**Density of states near the Fermi level and work function of films with (100) faces that contain oxygen**

The table lists the density of states near the Fermi level and work function of 7 films with (100) faces that contain oxygen. All values were calculated with LDA in VASP 6.6.1. Structures were relaxed beforehand with PBEsol.

```
crystal      crystal structure                    film  DOS within 0.2 eV of the Fermi level (states/eV per atom)  work function (eV)
ThAgPO(100)                  –  8 Å, Th at the surface                                                      0.150                3.53
TiNbO4(100)              I-4m2                   7.8 Å                                                      0.189                4.21
TiWO4(100)                Pmma                   3.9 Å                                                      0.209                4.91
IrWO4(100)             P-42_1m                   6.9 Å                                                      0.374                5.55
RuO2(100)               rutile                  11.2 Å                                                      0.591                5.95
RhO2(100)               rutile                  11.2 Å                                                      0.831                6.72
IrO2(100)               rutile                   4.5 Å                                                      0.922                6.34
```

The work function is largest for RhO2(100), with 6.72 eV. It is smallest for ThAgPO(100), with 3.53 eV. A higher density of states near the Fermi level usually goes with a larger work function here. This is a tendency, not a strict rule. IrO2(100) has a higher density of states near the Fermi level than RhO2(100), at 0.922 states/eV per atom against 0.831 states/eV per atom. Yet its work function is smaller, at 6.34 eV against 6.72 eV.